The density of states near the Fermi level and defect formation energy of point defects in crystals that contain aluminium

This table gives calculated density of states near the Fermi level and defect formation energy for 13 point defects in crystals that contain aluminium. The method is PBEsol, and the program is Quantum ESPRESSO 7.5.

| crystal | crystal structure | defect | DOS within 0.4 eV of the Fermi level (states/eV per atom) | defect formation energy (eV) |
|---|---|---|---|---|
| Ti4Al3Ga | Cmmm | Al vacancy (next to 2 Al, 2 Ga and 8 Ti), cell of 31 atoms | 0.88 | 2.68 |
| AlFe3H | Pm-3m | Fe vacancy, cell of 39 atoms | 0.71 | 1.17 |
| AlNiCu | P3m1 | N interstitial, cell of 28 atoms | 0.57 | 0.56 |
| Al4Co2NiIr | Pmm2 | Co-on-Ni antisite, cell of 32 atoms | 0.47 | 0.09 |
| Al2NiCuPt | P3m1 | Al vacancy (next to 3 Al, 3 Cu, 2 Ni and 3 Pt), cell of 29 atoms | 0.46 | 3.10 |
| Al7Cu | C2/m | Al vacancy (site 2 of 4), cell of 31 atoms | 0.39 | 0.72 |
| Al3Ni2Cu | P4mm | Ni-on-Cu antisite, cell of 24 atoms | 0.37 | -0.30 |
| Zr5Al2C3 | R-3m | Al-on-Zr antisite (site 2 of 3), cell of 30 atoms | 0.37 | 2.16 |
| Ta2AlC | P6_3/mmc | B interstitial, cell of 33 atoms | 0.36 | 1.92 |
| TiNb2AlC2 | P3m1 | Al-on-Ti antisite (6-fold site), cell of 48 atoms | 0.35 | 3.27 |
| TiNbAlC | P-3m1 | Nb-on-Ti antisite, cell of 32 atoms | 0.34 | 0.20 |
| AlPd | CsCl type | Pd-on-Al antisite, cell of 32 atoms | 0.32 | 2.45 |
| NaAlSi | P4/nmm | Si vacancy, +0.75% biaxial strain in the (001) plane, cell of 23 atoms | 0.21 | 1.17 |

The defect formation energy does not follow the density of states near the Fermi level in any clear way within this set.

The defects are neutral, and their energies refer to atoms exchanged with the pure elements.